**Crystals that contain chlorine compared by elastic constant C12, longitudinal speed of sound and Poisson's ratio**

Below are 6 crystals that contain chlorine. Their elastic constant C12, longitudinal speed of sound and Poisson's ratio were calculated using rev-vdW-DF2 as implemented in CP2K 2026.2.

```json
[
  {"crystal": "K3BaSe2Cl", "structure": "P4/mmm", "C12 (GPa)": 7, "longitudinal speed of sound (km/s)": 3.6, "Poisson's ratio": 0.268},
  {"crystal": "LiCl", "structure": "zinc blende", "C12 (GPa)": 22, "longitudinal speed of sound (km/s)": 4.6, "Poisson's ratio": 0.349},
  {"crystal": "K2CuAsCl6", "structure": "Fm-3m", "C12 (GPa)": 27, "longitudinal speed of sound (km/s)": 4.5, "Poisson's ratio": 0.323},
  {"crystal": "K2CuPCl6", "structure": "Fm-3m", "C12 (GPa)": 29, "longitudinal speed of sound (km/s)": 4.7, "Poisson's ratio": 0.316},
  {"crystal": "AgCl", "structure": "zinc blende", "C12 (GPa)": 33, "longitudinal speed of sound (km/s)": 2.8, "Poisson's ratio": 0.493},
  {"crystal": "CuCl", "structure": "zinc blende", "C12 (GPa)": 52, "longitudinal speed of sound (km/s)": 3.9, "Poisson's ratio": 0.444}
]
```

CuCl has the highest elastic constant C12 in the table (52 GPa), and K3BaSe2Cl the lowest elastic constant C12 (7 GPa). Crystals with a higher Poisson's ratio tend to have a higher elastic constant C12 as well. Compare LiCl and K2CuPCl6: 0.349 against 0.316 for the Poisson's ratio, but 22 GPa against 29 GPa for the elastic constant C12, so the elastic constant C12 of LiCl is lower despite its higher Poisson's ratio.